For 13 crystals of two elements, the mean nearest-neighbour distance and Fermi velocity were calculated in GPAW 26.7.0 with PBEsol. The results are tabulated here. The column of mean atomic mass comes from the chemical formula alone.

```json
[
  {"crystal": "GaIn", "structure": "CsCl type", "mean nearest-neighbour distance (Å)": 3.045, "mean atomic mass (u)": 92.27, "mean Fermi velocity (×10⁵ m/s)": 14.470},
  {"crystal": "BiSb", "structure": "NiAs type", "mean nearest-neighbour distance (Å)": 3.163, "mean atomic mass (u)": 165.37, "mean Fermi velocity (×10⁵ m/s)": 7.404},
  {"crystal": "RhRu", "structure": "WC type", "mean nearest-neighbour distance (Å)": 2.649, "mean atomic mass (u)": 101.99, "mean Fermi velocity (×10⁵ m/s)": 4.705},
  {"crystal": "SrLa", "structure": "CsCl type", "mean nearest-neighbour distance (Å)": 3.792, "mean atomic mass (u)": 113.27, "mean Fermi velocity (×10⁵ m/s)": 2.635},
  {"crystal": "CuS", "structure": "rock salt", "mean nearest-neighbour distance (Å)": 2.407, "mean atomic mass (u)": 47.80, "mean Fermi velocity (×10⁵ m/s)": 7.885},
  {"crystal": "HfSn", "structure": "CsCl type", "mean nearest-neighbour distance (Å)": 3.030, "mean atomic mass (u)": 148.60, "mean Fermi velocity (×10⁵ m/s)": 3.688},
  {"crystal": "LaGe2", "structure": "P6/mmm", "mean nearest-neighbour distance (Å)": 2.790, "mean atomic mass (u)": 94.72, "mean Fermi velocity (×10⁵ m/s)": 5.442},
  {"crystal": "CeSb", "structure": "rock salt", "mean nearest-neighbour distance (Å)": 3.126, "mean atomic mass (u)": 130.94, "mean Fermi velocity (×10⁵ m/s)": 0.709},
  {"crystal": "TiAl", "structure": "C2/m", "mean nearest-neighbour distance (Å)": 2.739, "mean atomic mass (u)": 37.42, "mean Fermi velocity (×10⁵ m/s)": 3.334},
  {"crystal": "SnC", "structure": "rock salt", "mean nearest-neighbour distance (Å)": 2.367, "mean atomic mass (u)": 65.36, "mean Fermi velocity (×10⁵ m/s)": 6.672},
  {"crystal": "Ag3Au", "structure": "P-6m2", "mean nearest-neighbour distance (Å)": 2.857, "mean atomic mass (u)": 130.15, "mean Fermi velocity (×10⁵ m/s)": 12.793},
  {"crystal": "NiAs", "structure": "NiAs type", "mean nearest-neighbour distance (Å)": 2.421, "mean atomic mass (u)": 66.81, "mean Fermi velocity (×10⁵ m/s)": 5.388},
  {"crystal": "NbAl", "structure": "WC type", "mean nearest-neighbour distance (Å)": 2.852, "mean atomic mass (u)": 59.94, "mean Fermi velocity (×10⁵ m/s)": 4.801}
]
```

Range of the mean nearest-neighbour distance: from 2.367 Å for SnC to 3.792 Å for SrLa. In most cases, the mean atomic mass is higher where the mean nearest-neighbour distance is larger. Compare SrLa and HfSn: mean nearest-neighbour distance 3.792 Å against 3.030 Å, mean atomic mass 113.27 u against 148.60 u. Despite the larger mean nearest-neighbour distance, SrLa has the lower mean atomic mass. Likewise, TiAl has a larger mean nearest-neighbour distance than SnC (2.739 Å, 2.367 Å), and still its mean atomic mass of 37.42 u is lower than the 65.36 u found for SnC.